For 15 single layers we compute the mean nearest-neighbour distance and work function with r2SCAN, using VASP 6.6.1, and collect the results in the table below.

| crystal | mean nearest-neighbour distance (Å) | work function (eV) |
|---|---|---|
| AgF2 | 2.09 | 7.24 |
| TaMo3S8 | 2.41 | 5.97 |
| TiReS4 | 2.39 | 5.94 |
| MgB12 | 1.74 | 5.75 |
| NbSe2 | 2.61 | 5.72 |
| ZrSnTe2S2 | 2.69 | 5.54 |
| TaTeSe | 2.66 | 5.18 |
| TiTe2 | 2.78 | 4.96 |
| HfTaTeSeS2 | 2.56 | 4.87 |
| W2SnTe3Se2S | 2.59 | 4.81 |
| SbI2 | 3.33 | 4.73 |
| YCl | 2.77 | 4.61 |
| Y3ICl2 | 2.82 | 4.45 |
| Y6I5Cl | 3.00 | 4.38 |
| YI | 3.12 | 4.36 |

The table shows a general tendency for the work function to drop as the mean nearest-neighbour distance grows. One exception concerns ZrSnTe2S2 and HfTaTeSeS2: ZrSnTe2S2 has the larger mean nearest-neighbour distance, 2.69 Å compared with 2.56 Å, but its work function, 5.54 eV, is larger than the 4.87 eV of HfTaTeSeS2. A comparison of TaMo3S8 with MgB12 gives one more exception. The mean nearest-neighbour distance is larger for TaMo3S8 (2.41 Å) than for MgB12 (1.74 Å), but the work function is larger for TaMo3S8 (5.97 eV) than for MgB12 (5.75 eV). The work function spans a range from 4.36 eV for YI to 7.24 eV for AgF2.